We calculated the formation energy and density of 15 crystals of space group Imm2 with r2SCAN, using the unnamed plane-wave code. The results are shown in the table below.

```
crystal	formation energy (eV/atom)	density (g/cm³)
Ge2SnC3	0.4798	6.292
Li3Co4Ni2Ge3	-0.1812	7.632
Mg2ZnCd2S5	-1.1851	3.596
HfTaNbC3	-0.8795	11.692
W4Si3Ge5	-0.0120	11.336
Zr3HfN4	-1.8935	8.830
Sr2Ca2Sb2O	-1.8214	4.306
TaWN2	-0.7660	15.587
Ti3Al3CoIr2Ru3	-0.9751	9.875
In3As2P	-0.3845	5.278
Si7Ge3	0.0095	3.300
Al5SbAs4	-0.5417	3.835
ScTaNb2Re2	-0.1796	12.094
Mg6Zn5In	-0.0101	4.221
Si4Ge4SnC	0.2362	4.416
```

The formation energy spans a range from -1.8935 eV/atom for Zr3HfN4 up to 0.4798 eV/atom for Ge2SnC3. These are the lowest and highest values in the table. If we compare the density with the formation energy, no clear pattern appears. Knowing one of them here does not tell us much about the other. Taking the mean formation energy over the 5 crystals that contain germanium gives 0.1065 eV/atom. For the remaining crystals, the mean is -0.8637 eV/atom.